Below, the minimum direct gap, formation energy and mean nearest-neighbour distance of 8 crystals of space group P2/m are shown. These values were obtained from PBE+D3(BJ) calculations in the unnamed code.

```
crystal,minimum direct gap (eV),formation energy (eV/atom),mean nearest-neighbour distance (Å)
Sb2TeSeS,0.439,-0.205,2.7967
ScSbTe3,0.483,-0.654,2.9125
GaCuCl4,0.727,-0.886,2.3963
Al4Se3S3,0.729,-0.949,2.4050
AlCuCl4,1.851,-1.164,2.3491
HfSeS,0.635,-1.509,2.5842
ZrHfS4,0.899,-1.685,2.5425
TaSbF8,2.619,-2.699,1.9563
```

At the top of the range in mean nearest-neighbour distance stands ScSbTe3, with 2.9125 Å. At the bottom stands TaSbF8, with 1.9563 Å. When the crystals are compared, a larger minimum direct gap is usually matched by a smaller mean nearest-neighbour distance. ZrHfS4 is an exception. Its minimum direct gap is larger than that of GaCuCl4 (0.899 eV against 0.727 eV). Yet its mean nearest-neighbour distance, 2.5425 Å, is larger than that of GaCuCl4, 2.3963 Å.